## Table of density of states near the Fermi level and Fermi velocity for crystals that contain yttrium

We calculated the density of states near the Fermi level and Fermi velocity of 7 crystals that contain yttrium with PBEsol+SOC as implemented in FLEUR MaX-R8.1, and the values are collected in the table. Before the properties were calculated, each structure had been relaxed at the PBEsol level. Unlike the other columns, the mean atomic mass was derived from the chemical formula rather than from the calculations.

| crystal | DOS within 0.2 eV of the Fermi level (states/eV per atom) | mean Fermi velocity (×10⁵ m/s) | mean atomic mass (u) |
|---|---|---|---|
| LuYAuOs (F-43m) | 0.51 | 6.0 | 162.77 |
| LuYAgOs (F-43m) | 0.53 | 5.6 | 140.49 |
| LuYZnOs (F-43m) | 0.53 | 5.0 | 129.87 |
| LuYCuOs (F-43m) | 0.54 | 5.4 | 129.41 |
| LuYMgOs (F-43m) | 0.60 | 4.3 | 119.60 |
| YZn (CsCl type) | 1.14 | 2.9 | 77.14 |
| YSi2 (P6/mmm) | 0.62 | 6.6 | 48.36 |

With 1.14 states/eV per atom, YZn showed the highest density of states near the Fermi level of all entries. At the other end, the density of states near the Fermi level of LuYAuOs was 0.51 states/eV per atom. On the whole, the density of states near the Fermi level and the mean atomic mass moved in opposite directions: crystals whose density of states near the Fermi level was higher mostly had a lower mean atomic mass. The trend was broken by YZn and YSi2: although the density of states near the Fermi level was higher for YZn (1.14 states/eV per atom) than for YSi2 (0.62 states/eV per atom), the mean atomic mass of YZn was higher, at 77.14 u against 48.36 u. Replacing one element by the next one down its group lowered the density of states near the Fermi level at every step: LuYCuOs 0.54 states/eV per atom, LuYAgOs 0.53 states/eV per atom, LuYAuOs 0.51 states/eV per atom.